Calculations with PBE in SIESTA supplied the formation energies shown here for 13 crystals of three elements. The mean atomic mass needs no calculation beyond the formula itself.

```
crystal           formation energy (eV/atom)  mean atomic mass (u)
YAuSn (P6_3mc)                        -0.814                 134.9
HfWN2 (P-6)                           -1.211                  97.6
Hf5Nb2N7 (C2/m)                       -1.713                  84.0
Ga5In3As8 (P3m1)                      -0.285                  80.8
TiW2N3 (P-6m2)                        -0.918                  76.3
TaNbN2 (P31m)                         -1.374                  75.5
MgFeSe2 (Cm)                          -0.583                  59.5
Si5Sn2C (Pm)                           0.340                  48.7
Al3NiRu (I4mm)                        -0.622                  48.1
InAlN2 (Pna2_1)                       -0.759                  42.5
Ga3InO6 (Cm)                          -1.747                  42.0
Ni4PdSi10 (Immm)                      -0.294                  41.5
Ti3VO8 (C222)                         -2.900                  26.9
```

Sorted by mean atomic mass, the crystals fall in no recognizable order of formation energy. Similar mean atomic mass need not mean similar formation energy: Ga3InO6 (42.0 u, -1.747 eV/atom) and Ni4PdSi10 (41.5 u, -0.294 eV/atom) show this. Si5Sn2C has the highest formation energy in the table, at 0.340 eV/atom, and Ti3VO8 the lowest, at -2.900 eV/atom.